### Results for crystals that contain zinc: transverse speed of sound and Young's modulus

Calculations with PET-OMat-S in UPET provided the transverse speed of sound and Young's modulus of the 13 crystals that contain zinc collected in the following table. The column for mean atomic mass is derived from the composition of each crystal rather than from the calculations.

| crystal | mean atomic mass (u) | transverse speed of sound (km/s) | Young's modulus (GPa) |
|---|---|---|---|
| NaVZnO4 (Cmcm) | 29.04 | 2.23 | 52.2 |
| YZn2InSi2N6 (P1) | 39.56 | 3.79 | 195.7 |
| TiZnIn2N4 (P-6m2) | 49.86 | 2.85 | 131.6 |
| ZnIn2S4 (Aem2) | 60.47 | 2.15 | 47.1 |
| Zn4NiCu3 (I4/mmm) | 63.86 | 2.15 | 104.2 |
| MgZn3Se4 (Pm-3m) | 67.04 | 2.56 | 94.6 |
| ZnSe (P4_2/mnm) | 72.18 | 2.01 | 51.8 |
| Zn2Ni3Pt (C2/m) | 83.65 | 2.28 | 155.6 |
| Mg3Zn2Hg3Se8 (Cmm2) | 89.83 | 1.81 | 47.4 |
| MgZn3Te4 (P-43m) | 91.36 | 1.92 | 47.3 |
| ZnCd2Te3 (I-4m2) | 112.17 | 1.68 | 40.6 |
| ZnCdHg3Te4Se (Cm) | 136.89 | 1.50 | 39.8 |
| ZnHg8Te6S3 (P31m) | 140.66 | 1.40 | 37.5 |

The transverse speed of sound ranges from 1.40 km/s for ZnHg8Te6S3 to 3.79 km/s for YZn2InSi2N6. In general, the Young's modulus tends to be higher where the transverse speed of sound is higher. A counterexample is provided by ZnIn2S4 and Mg3Zn2Hg3Se8. With a transverse speed of sound of 2.15 km/s, ZnIn2S4 exceeds the 1.81 km/s of Mg3Zn2Hg3Se8 in this respect, yet its Young's modulus is lower: 47.1 GPa, as opposed to 47.4 GPa for Mg3Zn2Hg3Se8. Among the crystals in the table, 3 contain indium. Their mean transverse speed of sound is 2.93 km/s, compared with 1.95 km/s for the remainder.